Calculated values of Young's modulus, bulk modulus and volume per atom for 12 crystals that contain nickel are collected in the table. The calculations used SevenNet-l3i5 in SevenNet.

| crystal | structure | Young's modulus (GPa) | bulk modulus (GPa) | volume per atom (Å³) |
|---|---|---|---|---|
| Mn2NiTe4 | spinel | 47.38 | 43.71 | 23.8 |
| NiPd2Pt2Ge | Pmmm | 64.56 | 158.77 | 16.6 |
| NiPdSiGe | Pmn2_1 | 93.39 | 144.55 | 14.4 |
| In5Ni6Pd | Imm2 | 99.93 | 113.86 | 17.0 |
| Ni4SbAsP2S4 | P1 | 100.00 | 107.38 | 15.3 |
| NiPd2PtSi4 | Pm | 101.51 | 151.06 | 14.5 |
| NiCuAgPd | Cm | 123.55 | 141.70 | 14.2 |
| TiAl4CoNi2 | Pmmm | 126.45 | 150.69 | 12.8 |
| Ni2Cu3 | C2/m | 149.83 | 159.33 | 11.3 |
| Ni5CuRu | P-6m2 | 166.82 | 187.66 | 11.5 |
| MnFeNi2 | Pmmm | 167.50 | 141.26 | 11.3 |
| FeCo2Ni | P4/mmm | 333.83 | 461.88 | 10.3 |

- Crystals with a higher Young's modulus mostly have a smaller volume per atom, though not without exceptions.
- Compare Ni4SbAsP2S4 with NiPdSiGe: Ni4SbAsP2S4 has the higher Young's modulus, 100.00 GPa against 93.39 GPa, and still its volume per atom (15.3 Å³) is larger than that of NiPdSiGe (14.4 Å³).
- With 333.83 GPa, FeCo2Ni has the highest Young's modulus in the table, while Mn2NiTe4 has the lowest, 47.38 GPa.